Calculated values of density of states near the Fermi level and volume per atom for 16 crystals that contain copper follow. Method: SCAN. Program: GPAW.

```
crystal                DOS within 0.2 eV of the Fermi level (states/eV per atom)  volume per atom (Å³)
Cu2AuSn (F-43m)                                                             0.21                 15.70
AlCu2Au (F-43m)                                                             0.25                 13.51
InCu2Au (F-43m)                                                             0.26                 15.34
AlInCu (half-Heusler)                                                       0.27                 17.83
Cu2AgSb (F-43m)                                                             0.29                 16.39
ZrCu2Hg (Heusler)                                                           0.31                 15.73
MgCuSn (half-Heusler)                                                       0.33                 19.34
Al3Cu (Cu3Au type)                                                          0.36                 14.66
Al3CoCu2 (Fmm2)                                                             0.41                 13.15
Cu2AuBi (F-43m)                                                             0.46                 17.54
Ni2CuSn (F-43m)                                                             0.53                 12.88
Ti2CuAg (P4mm)                                                              0.55                 15.35
Ti2CuPt (P4mm)                                                              0.65                 14.81
TiAl4Cu (I4/mmm)                                                            0.83                 18.36
CuPd (CsCl type)                                                            0.88                 13.19
CeZnCu (Imm2)                                                               1.70                 19.04
```

The largest volume per atom belongs to MgCuSn, at 19.34 Å³. The smallest volume per atom belongs to Ni2CuSn, at 12.88 Å³. No trend links the volume per atom to the density of states near the Fermi level among the listed crystals.